Calculations with rev-vdW-DF2 in VASP 6.6.1 gave the Fermi velocity, basal-plane Drude plasma energy and basal-plane product of resistivity and mean free path of 6 crystals of two elements. The table below shows the results.

| crystal | mean Fermi velocity (×10⁵ m/s) | basal-plane Drude plasma energy (eV) | basal-plane product of resistivity and mean free path (×10⁻¹⁶ Ω m²) |
|---|---|---|---|
| NbS2 (R-3m) | 4.374 | 5.1 | 9.773 |
| PdS2 (CdI2 type) | 4.390 | 3.5 | 19.777 |
| VS2 (R-3m) | 3.081 | 4.3 | 9.862 |
| PtRu2 (CdI2 type) | 5.125 | 8.7 | 3.897 |
| IrRu2 (CdI2 type) | 5.903 | 9.8 | 3.759 |
| TaS2 (R-3m) | 5.232 | 5.6 | 9.628 |

Sorted by basal-plane Drude plasma energy, the crystals stand in exactly the reverse order to that by basal-plane product of resistivity and mean free path. There is no exception.